# Maximum gap near the Fermi level, distance to the site's neighbours and change in volume per atom for point defects in crystals that contain oxygen

Below you will find 11 point defects in crystals that contain oxygen. Their maximum gap near the Fermi level, distance to the site's neighbours and change in volume per atom were computed with PBE+D3(BJ) in SIESTA.

```
crystal   crystal structure                      defect  max. gap near the Fermi level (eV)  mean distance to neighbours (Å)  change in volume (%)
IClO                    R-3   N-doped, cell of 36 atoms                               0.749                            2.062                 −0.05
CsHSO4               P2_1/c   N-doped, cell of 28 atoms                               4.328                            1.365                  1.39
Na2O           antifluorite  Mg-doped, cell of 48 atoms                               1.812                            2.110                  0.72
Si3SnO8                Cmmm   B-doped, cell of 24 atoms                               3.055                            1.823                  3.77
Mg3ZnO4               Pm-3m  Al-doped, cell of 32 atoms                               2.123                            1.962                  0.86
MgZn5O6                P31m   F-doped, cell of 36 atoms                               1.276                            2.189                  1.83
LaAuO2             P6_3/mmc                    12.5% Cd                               2.606                            2.387                 −1.64
Cu2O                  Pn-3m                     12.5% N                               0.494                            1.805                 −0.66
ZnO               rock salt  Sb-doped, cell of 54 atoms                               0.803                            2.278                  3.04
LiO                P6_3/mmc   S-doped, cell of 32 atoms                               1.393                            1.764                  6.43
Mg3Zn5O8               Imm2  La-doped, cell of 32 atoms                               1.611                            2.276                  4.45
```

In this table there is no clear relation between distance to the site's neighbours and maximum gap near the Fermi level. B-doped Si3SnO8 and Cu2O with 12.5% N have nearly the same distance to the site's neighbours (1.823 Å and 1.805 Å), but their maximum gap near the Fermi level differs clearly: 3.055 eV against 0.494 eV.